In this exercise we look at 11 crystals that contain phosphorus. Their volume per atom and density were calculated with PET-OMat-S, using UPET 0.3.1, and are listed in the table. Only the formula is needed for the mean atomic mass, so it does not depend on the calculations.

```
crystal     structure  mean atomic mass (u)  volume per atom (Å³)  density (g/cm³)
Co2ReWP2       Pmn2_1                  91.6                 12.08           12.593
Y2Sc2AlPN4       Imm2                  38.2                 14.79            4.284
Ta2Nb2AsP3       Pmm2                  89.4                 16.45            9.028
ZrAsP          Pmc2_1                  65.7                 18.10            6.029
CsMn2P2        I4/mmm                  60.9                 21.70            4.664
Na4P3C4N         Fmm2                  20.6                 22.18            1.541
Ga4InAs2P3        R3m                  63.6                 23.12            4.571
Al3InAs3P          Pm                  56.4                 24.15            3.880
AlGaSbP          P3m1                  62.4                 25.27            4.098
YGaP2            P3m1                  55.1                 26.05            3.516
K4HgAsP           R3m                  66.1                 37.91            2.896
```

The volume per atom ranges from 12.08 Å³ for Co2ReWP2 to 37.91 Å³ for K4HgAsP. In most cases, a crystal with a larger volume per atom has a lower density. Compare AlGaSbP with Na4P3C4N. The volume per atom of AlGaSbP is larger (25.27 Å³ against 22.18 Å³), while its density is higher (4.098 g/cm³ against 1.541 g/cm³). Why is AlGaSbP the denser crystal when its atoms take up more room than those of Na4P3C4N? The mean atomic mass decides it. It is 62.4 u for AlGaSbP and only 20.6 u for Na4P3C4N, and since density is mean atomic mass over volume per atom, this outweighs the larger volume.